## Crystals of space group P2_1/c: band gap and formation energy

GPAW calculations with PBE gave the band gap and formation energy of the 14 crystals of space group P2_1/c set out in the table. Mean atomic masses are worked out from the formulae alone and are not part of the computed results.

| crystal | band gap (eV) | formation energy (eV/atom) | mean atomic mass (u) |
|---|---|---|---|
| K2SnCl6 | 2.90 | -1.521 | 45.51 |
| MgBeS4 | 2.01 | -0.648 | 26.93 |
| CaBeS4 | 1.88 | -0.784 | 29.56 |
| Na2ZnO2 | 1.48 | -1.363 | 28.67 |
| MnSe2O6 | 1.47 | -1.041 | 34.32 |
| MgBeSe4 | 1.31 | -0.534 | 58.20 |
| BaMgTe4 | 1.03 | -0.818 | 112.01 |
| WS3 | 0.85 | -0.347 | 70.00 |
| MgBeTe4 | 0.53 | -0.273 | 90.62 |
| TaIrO4 | 0.30 | -1.684 | 72.86 |
| CdCoSb4 | 0.00 | 0.019 | 109.73 |
| WO2 | 0.00 | -1.596 | 71.95 |
| ZnCuS4 | 0.00 | -0.228 | 42.86 |
| CdNiSb4 | 0.00 | -0.010 | 109.69 |

In the series MgBeS4 2.01 eV, MgBeSe4 1.31 eV, MgBeTe4 0.53 eV, only one element is swapped for the next one down its group, and the band gap decreases at every step. By and large, the mean atomic mass falls as the band gap rises. Crystals whose band gap is larger tend to have a mean atomic mass that is lower. Compare BaMgTe4 and ZnCuS4. Although BaMgTe4 has the larger band gap (1.03 eV, with 0.00 eV for ZnCuS4), its mean atomic mass is higher, at 112.01 u against 42.86 u.